Below you'll find minimum direct gaps for 7 crystals of space group R3m. These are calculated values (PBE, run in FLEUR). Structural relaxation was done separately, with LDA, before any of these values were calculated. Mean atomic mass is just worked out from the formula, so it isn't a computed result like the other columns.

```json
[
  {"crystal": "Al2Ga2InN5", "mean atomic mass (u)": 37.83, "minimum direct gap (eV)": 2.53},
  {"crystal": "Cd2SeS", "mean atomic mass (u)": 83.96, "minimum direct gap (eV)": 0.79},
  {"crystal": "AlInAs2", "mean atomic mass (u)": 72.91, "minimum direct gap (eV)": 0.72},
  {"crystal": "ScNbCo2Sb2", "mean atomic mass (u)": 83.21, "minimum direct gap (eV)": 1.22},
  {"crystal": "Zn2SeS", "mean atomic mass (u)": 60.45, "minimum direct gap (eV)": 1.67},
  {"crystal": "ScNbCo2Bi2", "mean atomic mass (u)": 112.28, "minimum direct gap (eV)": 1.15},
  {"crystal": "BaTiO3", "mean atomic mass (u)": 46.64, "minimum direct gap (eV)": 2.44}
]
```

The mean atomic mass and the minimum direct gap tend to move in opposite directions here. Where the mean atomic mass is higher, the minimum direct gap is usually smaller. One exception is ScNbCo2Bi2 compared with AlInAs2: the mean atomic mass of ScNbCo2Bi2 is higher (112.28 u against 72.91 u), but its minimum direct gap is larger, at 1.15 eV against 0.72 eV.